### Computed band gap, volume per atom and density for crystals that contain antimony

The table lists the band gap, volume per atom and density of 12 crystals that contain antimony, calculated with PBEsol+D3(BJ) in SIESTA. The mean atomic mass is taken from the formulas. It is not an output of the calculations.

| crystal | structure | mean atomic mass (u) | band gap (eV) | volume per atom (Å³) | density (g/cm³) |
|---|---|---|---|---|---|
| AlBSbP | R3m | 48 | 0.657 | 19.11 | 4.139 |
| Al7Sb4P3 | Imm2 | 55 | 0.634 | 24.79 | 3.679 |
| BaSrAgSbO6 | I-4 | 55 | 0.701 | 13.75 | 6.650 |
| KMgSb | P4/nmm | 62 | 1.377 | 29.43 | 3.482 |
| Al3Ga2Sb5 | I-4m2 | 83 | 0.760 | 28.53 | 4.825 |
| AlInSbAs | P-4m2 | 85 | 0.186 | 28.09 | 5.002 |
| SbAs3 | Pm | 87 | 0.000 | 22.55 | 6.380 |
| GaIn4SbAs4 | Imm2 | 95 | 0.000 | 27.90 | 5.657 |
| GaIn5Sb3AsP2 | Pm | 95 | 0.000 | 28.75 | 5.515 |
| GaHgSbS | R3m | 106 | 0.000 | 26.06 | 6.757 |
| Sb2Te3 | R-3m | 125 | 0.000 | 30.60 | 6.797 |
| Bi3Sb | R3m | 187 | 0.000 | 32.20 | 9.651 |

Bi3Sb has the largest volume per atom (32.20 Å³) and BaSrAgSbO6 the smallest volume per atom (13.75 Å³). Across the table, a higher mean atomic mass and a larger volume per atom generally occur together. GaHgSbS runs against this trend: its mean atomic mass is higher than that of KMgSb (106 u against 62 u), yet its volume per atom is smaller (26.06 Å³ against 29.43 Å³).